Films that contain nitrogen: electron affinity and surface energy

This table holds 8 films that contain nitrogen. For each one it gives the electron affinity and surface energy, as calculated with PBE in VASP.

```
crystal,crystal structure,film,electron affinity (eV),surface energy (J/m²)
AlB2N3(010),Cm,7.9 Å,2.714,1.31
ScAlN2(100),C2/m,13.1 Å,2.980,1.01
CdGeN2(11-20),R3m,10.0 Å,4.987,0.46
AlN(0001),P6_3/mmc,12.6 Å,2.014,0.78
ZnGeN2(11-20),R3m,9.7 Å,5.056,1.05
InAlN2(110),I-42d,8.4 Å,4.360,1.72
LaTaN2F2(110),Cmc2_1,7.5 Å,2.237,0.79
Si2CN4(100),Aea2,5.5 Å,2.869,1.23
```

The surface energy is highest for InAlN2(110) (1.72 J/m²) and lowest for CdGeN2(11-20) (0.46 J/m²). Knowing the surface energy of a crystal here does not tell us much about its electron affinity.